Change in volume per atom and distance to the site's neighbours of point defects in crystals that contain tungsten

For 10 point defects in crystals that contain tungsten, the change in volume per atom and distance to the site's neighbours were calculated with SevenNet-l3i5, using SevenNet 0.13.0. The results are given in the following table.

```
crystal   crystal structure                      defect  change in volume (%)  mean distance to neighbours (Å)
WMo3N4                P-3m1   C-doped, cell of 32 atoms                 0.335                           2.1541
W2MoSi6                C2/m  Bi-doped, cell of 45 atoms                 2.278                           2.7487
Ta2WMoN4              P-6m2  Pb-doped, cell of 32 atoms                 1.627                           2.4476
TiWCN                  P3m1                      25% Zr                 1.995                           2.2819
Nb3W                  Fm-3m  Mo-doped, cell of 32 atoms                -0.016                           2.8409
W                       bcc  Zn-doped, cell of 32 atoms                -0.197                           2.7580
W3Mo2                I4/mmm  Ta-doped, cell of 25 atoms                 0.422                           2.7697
WO3                    Cmcm   V-doped, cell of 32 atoms                -0.395                           1.9219
WSiC2                  P3m1  In-doped, cell of 32 atoms                 2.119                           2.2875
TaCo6W                P-6m2                    5.56% Ni                 0.000                           2.5595
```

For these crystals, the distance to the site's neighbours was not a useful guide to the change in volume per atom, as the two showed no clear relation. Among these crystals, V-doped WO3 had the smallest change in volume per atom (-0.395 %) and Bi-doped W2MoSi6 the largest (2.278 %).